For 11 crystals of space group R3m that contain sulfur, the table reports the elastic constant C11, mean nearest-neighbour distance and elastic constant C33. All entries come from Stillinger-Weber calculations that we run in LAMMPS.

| crystal | C11 (GPa) | mean nearest-neighbour distance (Å) | C33 (GPa) |
|---|---|---|---|
| Hg2TeS | 70.65 | 2.6030 | 83 |
| Zn3Hg5Se7S | 98.11 | 2.5244 | 89 |
| Cd2TeS | 81.96 | 2.6129 | 95 |
| ZnS | 111.53 | 2.3407 | 112 |
| Zn4CdSe4S | 109.07 | 2.4417 | 116 |
| Zn2TeS | 175.25 | 2.4401 | 123 |
| ZnCd3SeS3 | 118.00 | 2.4571 | 124 |
| Zn5Hg2SeS6 | 117.46 | 2.3789 | 126 |
| Zn7Se2S5 | 123.35 | 2.3599 | 128 |
| Zn5Hg2TeS6 | 159.32 | 2.4026 | 129 |
| Zn4Cd3Se3S4 | 121.43 | 2.4253 | 132 |

With 175.25 GPa, Zn2TeS reaches the highest elastic constant C11 of the set. Hg2TeS marks the other end with 70.65 GPa. The elastic constant C33 and the elastic constant C11 follow a common trend: where the elastic constant C33 is higher, the elastic constant C11 is usually higher too. Compared with Zn2TeS, Zn4Cd3Se3S4 has a higher elastic constant C33 (132 GPa against 123 GPa), yet a lower elastic constant C11 (121.43 GPa against 175.25 GPa), contrary to the trend. In the series Zn2TeS 175.25 GPa, Cd2TeS 81.96 GPa, Hg2TeS 70.65 GPa, one element moves down its group of the periodic table, and the elastic constant C11 decreases with every step.